Below you'll find density of states near the Fermi level, volume per atom and formation energy of 7 crystals of space group I4/mmm, as calculated with r2SCAN in VASP 6.6.1.

| crystal | DOS within 0.2 eV of the Fermi level (states/eV per atom) | volume per atom (Å³) | formation energy (eV/atom) |
|---|---|---|---|
| SrHg2Si2 | 0.18 | 22.85 | -0.19 |
| Hf3Nb2C5 | 0.25 | 11.99 | -0.96 |
| Zn4Bi2O | 0.27 | 19.72 | -0.12 |
| LaNi2B2C | 0.35 | 11.63 | -0.50 |
| SrIn2Si2 | 0.38 | 24.46 | -0.13 |
| Ti2NiSi6 | 0.41 | 15.11 | -0.36 |
| Hf4N3 | 0.41 | 13.13 | -1.71 |

Of all entries, SrIn2Si2 shows the largest volume per atom, 24.46 Å³, and LaNi2B2C the smallest, 11.63 Å³. Mostly, the crystals with a higher formation energy also show a larger volume per atom. An exception shows up with LaNi2B2C, whose formation energy of -0.50 eV/atom is higher than that of Hf4N3 (-1.71 eV/atom). Its volume per atom, 11.63 Å³, is nonetheless smaller than the 13.13 Å³ of Hf4N3. For the 3 entries that contain silicon, the mean volume per atom comes to 20.81 Å³. The remaining crystals average 14.12 Å³.